Crystals of space group R-3m that contain oxygen: shear modulus, bulk modulus and density

The table lists 9 crystals of space group R-3m that contain oxygen with their shear modulus, bulk modulus and density. Every value comes from my PET-MAD-S 1.6 calculations in UPET.

```
crystal    shear modulus (GPa)  bulk modulus (GPa)  density (g/cm³)
Ba2AuClO2                   13                43.5            5.697
Ra2SrP2O8                   23                70.0            6.129
Sr3V2O8                     39                89.8            4.483
Sr3P2O8                     48                97.3            4.532
InAgO2                      28               118.2            7.175
MoGeO2                      61               129.1            7.109
CuScO2                      51               145.4            4.591
GaAgO2                      47               150.3            7.265
MgZnO2                      91               169.9            5.298
```

I get the highest density for GaAgO2 (7.265 g/cm³) and the lowest density for Sr3V2O8 (4.483 g/cm³). Density and bulk modulus don't seem to be connected here in any obvious way. The 3 crystals that contain strontium have a mean density of 5.048 g/cm³. For the others it is 6.189 g/cm³.